Here we collect calculated mean nearest-neighbour distance, density and formation energy for 10 crystals that contain zirconium. The calculations used PBE and were run in VASP.

```
crystal	mean nearest-neighbour distance (Å)	density (g/cm³)	formation energy (eV/atom)
ZrSi3O8 (Pm)	1.70	2.947	-2.75
ZrTiGe2O6 (I4mm)	1.96	4.492	-2.23
ZrMo5N6 (C2/m)	2.14	8.629	-0.43
ZrW2N3 (C2/m)	2.15	12.758	-0.45
ZrHf5C2N4 (Cmmm)	2.27	12.222	-1.55
Zr3HfS8 (C2/m)	2.61	4.797	-1.26
Zr3Hf2S10 (R-3m)	2.69	5.191	-1.25
ZrWSi2Ge2 (Amm2)	2.74	8.292	-0.21
ZrNb2 (I4/mmm)	2.88	7.709	0.03
ZrHf3 (Imm2)	3.14	11.470	0.00
```

- The formation energy is highest for ZrNb2 (0.03 eV/atom) and lowest for ZrSi3O8 (−2.75 eV/atom).
- The formation energy and the mean nearest-neighbour distance tend to go together in this table: a higher formation energy usually comes with a larger mean nearest-neighbour distance.
- ZrMo5N6 and Zr3HfS8 go against this trend. ZrMo5N6 has the higher formation energy of the two (−0.43 eV/atom against −1.26 eV/atom), yet its mean nearest-neighbour distance (2.14 Å) is smaller than that of Zr3HfS8 (2.61 Å).